## Results for crystals of the Cu3Au type that contain silver: density, lattice parameter a and elastic constant C44

Here we have 7 crystals of the Cu3Au type that contain silver. Their density, lattice parameter a and elastic constant C44 were computed with PET-MAD-S 1.6, using UPET 0.3.1. The mean atomic mass in the table is not a calculated result: it follows directly from the chemical formula.

| crystal | density (g/cm³) | a (Å) | mean atomic mass (u) | C44 (GPa) |
|---|---|---|---|---|
| AgPt3 | 18.4 | 3.9724 | 173.3 | 60.04 |
| TaAg3 | 12.2 | 4.0986 | 126.1 | 47.55 |
| Al3Ag | 4.9 | 4.0078 | 47.2 | 32.48 |
| InAg3 | 9.9 | 4.1938 | 109.6 | 31.18 |
| Ag3Sb | 9.6 | 4.2568 | 111.3 | 21.64 |
| Ag3Sn | 9.7 | 4.2354 | 110.6 | 20.83 |
| AgSn3 | 7.9 | 4.6052 | 116.0 | 13.52 |

- The elastic constant C44 runs from 13.52 GPa for AgSn3 up to 60.04 GPa for AgPt3.
- There is a clear tendency in the table for a higher elastic constant C44 to come with a smaller lattice parameter a.
- Look at TaAg3 and Al3Ag to see that the rule is not strict: TaAg3 has a higher elastic constant C44 (47.55 GPa against 32.48 GPa), but a larger lattice parameter a (4.0986 Å against 4.0078 Å).